Results for crystals of space group I4/mmm that contain germanium, lattice parameter c, volume per atom, density and density of states near the Fermi level

The table below gives the lattice parameter c, volume per atom, density and density of states near the Fermi level of 6 crystals of space group I4/mmm that contain germanium, all calculated with r2SCAN+rVV10 in VASP.

| crystal | c (Å) | volume per atom (Å³) | density (g/cm³) | DOS within 0.2 eV of the Fermi level (states/eV per atom) |
|---|---|---|---|---|
| ThRu2Ge2 | 9.890 | 18.10 | 10.6 | 0.43 |
| SrRh2Ge2 | 10.802 | 18.92 | 7.7 | 0.27 |
| LaRh2Ge2 | 10.601 | 18.55 | 8.8 | 0.49 |
| ThOs2Ge2 | 9.893 | 18.28 | 13.8 | 0.49 |
| SiGe2 | 10.685 | 18.46 | 5.2 | 0.39 |
| YRh2Ge2 | 10.294 | 17.32 | 8.4 | 0.44 |

Crystals with a higher density mostly have a higher density of states near the Fermi level as well, though not without exceptions. Not every pair follows the tendency. ThRu2Ge2 has a higher density than LaRh2Ge2 (10.6 g/cm³ against 8.8 g/cm³), yet its density of states near the Fermi level of 0.43 states/eV per atom is lower than the 0.49 states/eV per atom of LaRh2Ge2.